**Crystals that contain titanium: formation energy, Young's modulus, volume per atom and transverse speed of sound**

The table lists the formation energy, Young's modulus, volume per atom and transverse speed of sound of 12 crystals that contain titanium, calculated with PET-OMat-S in UPET 0.3.1.

```
crystal        structure  formation energy (eV/atom)  Young's modulus (GPa)  volume per atom (Å³)  transverse speed of sound (km/s)
TiAlCoIr            P4mm                       -0.74                 201.90                 13.56                              2.77
TiNiPt              Imm2                       -0.69                 165.30                 13.98                              2.26
HfTiTe2            P-62m                       -0.64                 152.03                 22.65                              2.64
TiNbMoC2             R3m                       -0.53                 292.15                 12.28                              4.02
Ti2NbMoSi4          Pmm2                       -0.38                 139.21                 15.33                              3.11
TiMoSi2            P-6m2                       -0.37                 201.85                 15.00                              3.76
TiCoBi      half-Heusler                       -0.29                 150.96                 18.29                              2.47
Ti2CuAg             P4mm                       -0.09                 129.66                 15.75                              2.65
TiNbCu            P4/nmm                       -0.08                  97.26                 15.73                              2.21
TiCo2Hg          Heusler                        0.01                 112.63                 14.00                              1.94
TiAlAg6             Pmm2                        0.02                  73.59                 17.19                              1.75
TiAl2           fluorite                        0.22                  42.58                 19.90                              2.31
```

The Young's modulus and the transverse speed of sound tend to rise together. An exception: TiNiPt, with a higher Young's modulus than Ti2CuAg (165.30 GPa against 129.66 GPa), has a transverse speed of sound of 2.26 km/s, which is lower than the 2.65 km/s of Ti2CuAg.

The same deviation also occurs for TiCo2Hg and TiAl2. With 112.63 GPa, TiCo2Hg has the higher Young's modulus of the two (TiAl2: 42.58 GPa), yet its transverse speed of sound of 1.94 km/s is lower than the 2.31 km/s of TiAl2. TiAlCoIr and TiMoSi2 have nearly the same Young's modulus (201.90 GPa and 201.85 GPa) but clearly different values of transverse speed of sound (2.77 km/s and 3.76 km/s).

It should be kept in mind that these calculations do not decide whether all of the crystals can be made, and that some exist only on paper.